Formation energy, net spin moment per atom and band gap on the k-point mesh of crystals that contain yttrium: calculated values

The formation energy, net spin moment per atom and band gap on the k-point mesh of 11 crystals that contain yttrium have been calculated with PBE+U, using VASP 6.6.1. The results are collected in the following table. A gap below 0.1 eV counts as zero. The mean atomic mass in the table is not a result of the calculations but follows from the formula.

| crystal | structure | mean atomic mass (u) | formation energy (eV/atom) | net moment per atom (μB) | gap on the k-point mesh (eV) |
|---|---|---|---|---|---|
| EuY2Pt3Ge3 | Imm2 | 125.9 | −1.03 | 0.780 | 0.00 |
| EuY3Pd4Ge4 | Pmmn | 94.6 | −0.92 | 0.583 | 0.00 |
| Ba2YMn4O8 | Cmmm | 47.4 | −2.54 | 1.224 | 0.00 |
| EuYGaSi3 | Pnma | 65.8 | −0.46 | 1.169 | 0.00 |
| CaYCo4O7 | C2 | 36.7 | −2.08 | 0.000 | 0.26 |
| Ca2YCr3O8 | P4/mmm | 32.4 | −2.80 | 0.000 | 0.48 |
| Y2MnFeO6 | P2_1/c | 38.5 | −2.95 | 0.100 | 0.83 |
| Ba2Y2Fe4O11 | Cmmm | 44.8 | −2.58 | 0.000 | 0.85 |
| Y2TiCoO6 | P2_1/c | 38.1 | −3.33 | 0.000 | 1.02 |
| YCr3Co4O12 | Im-3 | 33.6 | −1.85 | 0.450 | 1.06 |
| Y3Mn2Sb3O14 | R-3m | 43.9 | −2.73 | 0.000 | 1.18 |

Averaged over the 8 crystals that contain oxygen, the net spin moment per atom is 0.222 μB, while the remaining crystals average 0.844 μB. Where the net spin moment per atom is larger, the band gap on the k-point mesh is mostly smaller. One exception is given by YCr3Co4O12, whose net spin moment per atom (0.450 μB) is larger than that of CaYCo4O7 (0.000 μB) while its band gap on the k-point mesh (1.06 eV) is larger than that of CaYCo4O7 (0.26 eV).